Below are maximum atomic spin moment and volume per atom of 10 crystals that contain potassium. They come from PBE+U calculations run in VASP 6.6.1.

| crystal | max. spin moment of an atom (μB) | volume per atom (Å³) |
|---|---|---|
| K3Mn6O13 (C2/m) | 3.46 | 12.0 |
| KBa2V3O9 (P-3m1) | 0.94 | 12.4 |
| K4MgCo3F12 (C2) | 2.80 | 13.8 |
| CsK2Ni3F9 (R-3m) | 1.83 | 15.5 |
| K3V3O8 (P-3m1) | 1.83 | 15.5 |
| KMnAs3O9 (P-6c2) | 4.62 | 16.6 |
| K2ZrFe3F12 (R-3m) | 3.78 | 17.8 |
| KMnInF6 (Imma) | 4.67 | 19.0 |
| Rb2KFe2O4 (Cmcm) | 3.71 | 19.7 |
| K2EuSb5 (Cmc2_1) | 6.75 | 36.4 |

Of all entries, K2EuSb5 has the largest maximum atomic spin moment (6.75 μB). KBa2V3O9 has the smallest (0.94 μB). Sorting by the volume per atom roughly sorts the crystals by the maximum atomic spin moment as well, in the same direction.

CsK2Ni3F9 and K3Mn6O13 go against the tendency. The volume per atom is larger for CsK2Ni3F9, at 15.5 Å³ against 12.0 Å³. Its maximum atomic spin moment is still smaller, at 1.83 μB against 3.46 μB. Rb2KFe2O4 and KMnAs3O9 form one more exception. Rb2KFe2O4 has the larger volume per atom of the two, 19.7 Å³ against 16.6 Å³. Its maximum atomic spin moment is smaller all the same, 3.71 μB against 4.62 μB.